Calculated values of density and volume per atom follow for 6 crystals of two elements. Method: PBE. Program: VASP.

```
crystal  structure  density (g/cm³)  volume per atom (Å³)
IrRu2        P-3m1            15.57                  14.0
LaB      CsCl type             6.26                  19.9
AsTe2         P4mm             5.60                  32.6
CsSc        P6/mmm             2.50                  59.1
Mg2S          I4/m             2.22                  20.1
Na2Sc       I4/mcm             1.49                  33.8
```

- In most cases, a larger volume per atom goes with a lower density.
- The trend fails for AsTe2 and Mg2S. Of the two, AsTe2 has the larger volume per atom, at 32.6 Å³ against 20.1 Å³. Yet its density of 5.60 g/cm³ is higher than the 2.22 g/cm³ of Mg2S.
- Density is mean atomic mass divided by volume per atom. AsTe2 has the larger volume per atom, but its mean atomic mass is 110.04 u, against 26.89 u for Mg2S. That makes AsTe2 the denser one.

Measured volumes are usually slightly smaller than those from PBE. The calculated densities are then slightly too low.